The mean nearest-neighbour distance, formation energy and density of crystals of space group P3m1 that contain nitrogen

For 13 crystals of space group P3m1 that contain nitrogen, the table gives the mean nearest-neighbour distance, formation energy and density. The values come from calculations with LDA, carried out in VASP. The formula alone fixes the mean atomic mass listed in the table.

```
crystal      mean nearest-neighbour distance (Å)  mean atomic mass (u)  formation energy (eV/atom)  density (g/cm³)
In3As2N                                     2.38                  84.7                      0.0096              6.1
HfTaVN3                                     2.13                  75.4                     −1.6111             12.6
Ga6SbAs3N2                                  2.20                  66.1                     −0.0879              5.8
VWN2                                        1.88                  65.7                     −0.8308             10.0
AlGaIn4P3N3                                 2.16                  57.6                     −0.2209              5.3
Al3Ga5As5N3                                 2.15                  52.9                     −0.3269              5.0
HfTi2CN2                                    2.14                  52.4                     −1.7704              8.7
V4WCN4                                      2.06                  45.6                     −1.1750              8.7
AlGa5N6                                     1.92                  38.3                     −0.9635              5.8
AlMoN2                                      1.89                  37.7                     −0.9544              5.8
ScGaN2                                      1.97                  35.7                     −1.3106              4.8
Al5GaPN5                                    1.93                  25.5                     −1.3142              3.7
AlB2N3                                      1.60                  15.1                     −1.2979              3.5
```

At 2.38 Å, the mean nearest-neighbour distance of In3As2N is the largest in the table. At the other end stands AlB2N3, with 1.60 Å. On the whole, the crystals with the larger mean nearest-neighbour distance are also those with the higher mean atomic mass.

One exception is V4WCN4. Its mean nearest-neighbour distance of 2.06 Å exceeds the 1.88 Å of VWN2, but its mean atomic mass (45.6 u) is lower than that of VWN2 (65.7 u). A further exception appears when AlGaIn4P3N3 is compared with HfTaVN3. Here AlGaIn4P3N3 shows the larger mean nearest-neighbour distance (2.16 Å against 2.13 Å). Yet its mean atomic mass of 57.6 u is lower than the 75.4 u found for HfTaVN3. The mean nearest-neighbour distance hardly separates VWN2 (1.88 Å) from AlMoN2 (1.89 Å). The mean atomic mass does, with 65.7 u against 37.7 u.